**Computed minimum direct gap and effective electron mass in crystals that contain yttrium**

The minimum direct gap and effective electron mass shown below were computed for 11 crystals that contain yttrium using revTPSS in VASP. The structures used here had previously been relaxed with PBE. The column for mean atomic mass is derived from the chemical formula rather than from the calculations.

```
crystal          structure  minimum direct gap (eV)  mean atomic mass (u)  electron mass (mₑ)
LaYAl2O6             P-3m1                      3.6                  37.8                0.38
YAl2BN4               P3m1                      2.1                  26.2                0.34
YAlO3     cubic perovskite                      3.5                  32.8                0.45
La2LuYO6              P3m1                      3.7                  63.8                1.50
YAlSi2O7              C2/m                      4.9                  25.8                0.47
YScAl2O6             P-3m1                      4.1                  28.4                0.40
NaYF4                 R-3m                      7.1                  31.3                0.56
LuYAl2O6             P-3m1                      3.9                  41.4                0.37
YInN2                 R-3m                      1.7                  57.9                0.16
YSc3InN5               R3m                      1.4                  40.9                0.34
LuYSi2O7              C2/m                      5.0                  39.3                0.47
```

A larger minimum direct gap generally goes along with a larger effective electron mass in this set. An example of an exception is provided by LuYAl2O6 and YAlO3. The minimum direct gap is larger for LuYAl2O6 (3.9 eV) than for YAlO3 (3.5 eV), but the effective electron mass is smaller for LuYAl2O6, at 0.37 mₑ against 0.45 mₑ.